Using MACE, we computed the maximum zone-centre phonon frequency without LO shift, elastic constant C33, volume per atom and minimum optical phonon frequency of 14 crystals of four elements at the MACE-MPA-0 level. The results are listed in the table.

| crystal | max. phonon at Γ, no LO shift (cm⁻¹) | C33 (GPa) | volume per atom (Å³) | min. optical phonon at Γ (cm⁻¹) |
|---|---|---|---|---|
| Na3TaH6O7 (R3) | 3177.0 | 86.9 | 10.400 | 116.6 |
| CaGa2Si2O8 (P-3c1) | 1144.8 | 143.4 | 13.832 | 58.7 |
| ZrAl2PbO6 (P4/mmm) | 825.0 | 270.8 | 10.551 | −226.0 |
| LiZn3SbO6 (R-3c) | 750.9 | 184.5 | 12.104 | 59.3 |
| Y3Sc2AlN6 (P3m1) | 614.9 | 383.2 | 12.638 | 78.5 |
| NbSi4Ge4C (R3m) | 528.7 | 150.0 | 19.322 | 32.9 |
| SrCaCu2O4 (P4/mmm) | 523.5 | 172.4 | 12.838 | 92.9 |
| Na4OsSN2 (P4/mmm) | 450.1 | 56.2 | 17.175 | 29.8 |
| LiYTeO (P3m1) | 439.9 | 113.2 | 21.205 | 74.1 |
| Ga2In3As2P3 (R3m) | 334.6 | 117.5 | 25.555 | 38.0 |
| ScAl2GaSe6 (R3) | 269.5 | 108.2 | 22.035 | 67.9 |
| MgMnSeS (R3m) | 251.4 | 119.5 | 19.463 | 98.3 |
| TiTaNbIr9 (P4mm) | 226.7 | 571.7 | 14.986 | 81.6 |
| LaPdBiSb (P4/nmm) | 133.3 | 78.3 | 27.031 | 14.7 |

A larger volume per atom is, for most of the crystals, accompanied by a lower maximum zone-centre phonon frequency without LO shift. This trend is not without exceptions. LiYTeO has a larger volume per atom than TiTaNbIr9 (21.205 Å³ against 14.986 Å³), yet its maximum zone-centre phonon frequency without LO shift is higher (439.9 cm⁻¹ against 226.7 cm⁻¹). The volume per atom of Na3TaH6O7 (10.400 Å³) is close to that of ZrAl2PbO6 (10.551 Å³), while the maximum zone-centre phonon frequency without LO shift of Na3TaH6O7 (3177.0 cm⁻¹) departs clearly from that of ZrAl2PbO6 (825.0 cm⁻¹). In the table of phonon frequencies, negative entries denote imaginary frequencies, which indicate that the structure is not stable in this form.